Computed volume per atom and density of crystals of space group I4/mcm

For 15 crystals of space group I4/mcm, I calculated the volume per atom and density with r2SCAN+rVV10 in the unnamed plane-wave code, and the results are in the table below. Keep in mind that the mean atomic mass comes from the formula, not from the calculations.

| crystal | volume per atom (Å³) | density (g/cm³) | mean atomic mass (u) |
|---|---|---|---|
| GaInTe2 | 29.7 | 6.1 | 109.9 |
| PbSe2 | 26.8 | 7.6 | 121.7 |
| InTlS2 | 25.3 | 6.3 | 95.8 |
| HgPbS2 | 22.6 | 8.7 | 118.0 |
| CdPbS2 | 22.3 | 7.1 | 95.9 |
| MgPbS2 | 21.6 | 5.7 | 73.9 |
| BePbS2 | 19.0 | 6.1 | 70.1 |
| CoSn2 | 17.8 | 9.2 | 98.8 |
| Al5Ir | 16.5 | 5.5 | 54.5 |
| Al5Ru | 16.4 | 4.0 | 39.3 |
| Nb2Ni | 15.5 | 8.8 | 81.5 |
| Al5Ni | 15.4 | 3.5 | 32.3 |
| Al5Co | 15.2 | 3.5 | 32.3 |
| Pd2B | 11.6 | 10.7 | 74.5 |
| Ni2B | 8.5 | 8.4 | 42.7 |

In terms of volume per atom, the range runs from 8.5 Å³ for Ni2B up to 29.7 Å³ for GaInTe2. Broadly speaking, a crystal with a higher mean atomic mass also has a larger volume per atom, but the pattern is not strict. Against this, Pd2B has a higher mean atomic mass than Al5Ru (74.5 u against 39.3 u), while its volume per atom is smaller: 11.6 Å³ against 16.4 Å³. The same goes for Nb2Ni compared with BePbS2. Its mean atomic mass is higher, 81.5 u versus 70.1 u, but its volume per atom, at 15.5 Å³, is smaller than the 19.0 Å³ of BePbS2. A mean volume per atom of 13.1 Å³ holds for the 3 crystals that contain nickel, compared with 20.4 Å³ for the others. MgPbS2 and Pd2B have nearly the same mean atomic mass (73.9 u and 74.5 u), but clearly different values of the volume per atom: 21.6 Å³ against 11.6 Å³.